Below are the maximum gap near the Fermi level and distance to the site's neighbours of 11 point defects in crystals that contain antimony. All values were calculated with LDA, using VASP.

```
crystal     crystal structure                                                              defect  max. gap near the Fermi level (eV)  mean distance to neighbours (Å)
Sb2TeSe2                    –                                                     12.5% Si, sheet                               0.315                             2.62
Al2BiSb                   R3m                                          Se-doped, cell of 28 atoms                               0.328                             2.60
Li3Sb                P6_3/mmc                                                            16.7% Mg                               0.204                             2.97
Al4InSbAs4               Imm2                                          Ga-doped, cell of 30 atoms                               0.796                             2.53
GeSb2Te2S2                  –                                                       25% Sn, sheet                               0.343                             2.69
AlGaSbAs                 P3m1  Te-doped, −2% biaxial strain in the (0001) plane, cell of 36 atoms                               0.348                             2.65
InAlSb2                   R3m                                          Cd-doped, cell of 28 atoms                               0.424                             2.76
Al3Ga2Sb5                 R3m                                          Ge-doped, cell of 30 atoms                               0.500                             2.45
Sb2Te2Se                    –                                    P-doped, sheet, cell of 20 atoms                               0.490                             2.88
AlSb                    I-4m2                   6.25% Sn, −1.5% biaxial strain in the (001) plane                               0.619                             2.82
Sb2Te3                      –                                                     8.33% Bi, sheet                               0.523                             3.10
```

- Highest value of distance to the site's neighbours: Sb2Te3 with 8.33% Bi, 3.10 Å. Lowest value: Ge-doped Al3Ga2Sb5, 2.45 Å.
- Between the distance to the site's neighbours and the maximum gap near the Fermi level there is no clear relation in this data.
- Mean distance to the site's neighbours: 2.63 Å for the 6 crystals that contain aluminium, 2.85 Å for the rest.